The table below lists the density, minimum direct gap and volume per atom of 17 crystals that contain tellurium, calculated with revPBE+D3 in SIESTA 5.4.2. The values of the mean atomic mass derive from the formula of each crystal, not from the calculations.

```
crystal         structure  density (g/cm³)  minimum direct gap (eV)  volume per atom (Å³)  mean atomic mass (u)
Li2Te        antifluorite             3.55                    3.455                  22.0                  47.2
Zn3Hg2Te4Se          Imm2             6.72                    0.567                  29.3                 118.7
Zn3CdTe4               Pm             5.55                    1.212                  30.6                 102.4
Mg6Te2SeS3           P31m             3.03                    2.286                  26.3                  48.0
Zn3Be2Te4Se          Imm2             5.44                    1.923                  24.5                  80.4
Zn3Cd2Te4Se          Imm2             5.71                    1.072                  29.4                 101.0
MgZn2Te2Se           P3m1             4.76                    0.826                  28.5                  81.5
MgZnTe2             P-4m2             4.58                    1.860                  31.2                  86.2
BiSbTe2S              R3m             6.60                    0.540                  31.1                 123.6
MgCd2Te2Se           P3m1             5.04                    0.732                  32.0                  97.2
Zn2CdTe3           C222_1             5.59                    1.213                  31.0                 104.3
Zn6Te2SeS3           P31m             5.05                    1.050                  22.6                  68.6
Ga2TeSe               R3m             5.01                    0.350                  28.7                  86.5
Mg2Zn3Te4Se          Imm2             4.80                    1.776                  28.8                  83.4
Zn3TeSeS             P3m1             5.19                    0.676                  23.2                  72.5
ZnPbTe2             P-4m2             5.79                    1.467                  37.8                 131.9
ZnCdTe2             P-4m2             5.64                    1.098                  31.9                 108.2
```

The volume per atom ranges from 22.0 Å³ for Li2Te to 37.8 Å³ for ZnPbTe2. Crystals with a larger volume per atom tend to have a higher mean atomic mass as well. An exception is MgZnTe2: its volume per atom (31.2 Å³) is larger than that of Zn3Hg2Te4Se (29.3 Å³), yet its mean atomic mass (86.2 u) is lower than that of Zn3Hg2Te4Se (118.7 u). Comparable values of the volume per atom (29.3 Å³ for Zn3Hg2Te4Se, 28.8 Å³ for Mg2Zn3Te4Se) are accompanied by distinctly different values of the mean atomic mass (118.7 u and 83.4 u). Separating the 4 crystals that contain sulfur from the others gives mean values of the volume per atom of 25.8 Å³ and 29.7 Å³, respectively.